**Table of formation energy and density of states near the Fermi level for crystals of two elements**

This table gives formation energy and density of states near the Fermi level for 7 crystals of two elements. They were computed in VASP 6.6.1 at the SCAN level.

```
crystal,structure,formation energy (eV/atom),DOS within 0.2 eV of the Fermi level (states/eV per atom)
AuIr,CsCl type,0.713,1.42
NiW3,Cu3Au type,0.216,0.71
Cs3Sr,Cu3Au type,0.137,1.24
K3Sr,Cu3Au type,0.113,1.00
TaC,WC type,-0.201,0.77
MoB2,P6/mmm,-0.230,0.47
ZrAs,rock salt,-1.215,0.48
```

Crystals with a higher formation energy mostly have a higher density of states near the Fermi level as well. Compare NiW3 and K3Sr: the formation energy is 0.216 eV/atom for NiW3 and 0.113 eV/atom for K3Sr, while the density of states near the Fermi level is 0.71 states/eV per atom and 1.00 states/eV per atom. So the crystal with the higher formation energy here has the lower density of states near the Fermi level. The density of states near the Fermi level is highest for AuIr (1.42 states/eV per atom) and lowest for MoB2 (0.47 states/eV per atom).